**Calculated mean nearest-neighbour distance and net spin moment per atom of crystals of space group Cmmm**

We calculated the mean nearest-neighbour distance and net spin moment per atom of 8 crystals of space group Cmmm with PBEsol. The runs were done in VASP. The table shows the results.

```
crystal    mean nearest-neighbour distance (Å)  net moment per atom (μB)
Mn2SnS4                                  2.542                      0.00
LaCo4Ni                                  2.464                      0.95
Fe14CoNi                                 2.416                      2.19
HfVS4                                    2.371                      0.16
V2Se5                                    2.366                      0.13
HfNb2VO8                                 2.008                      0.23
Ca4TaFeO8                                1.998                      0.07
AlFe2B2                                  1.996                      0.47
```

The mean nearest-neighbour distance ranges from 1.996 Å for AlFe2B2 to 2.542 Å for Mn2SnS4. There is no clear link between the net spin moment per atom and the mean nearest-neighbour distance here.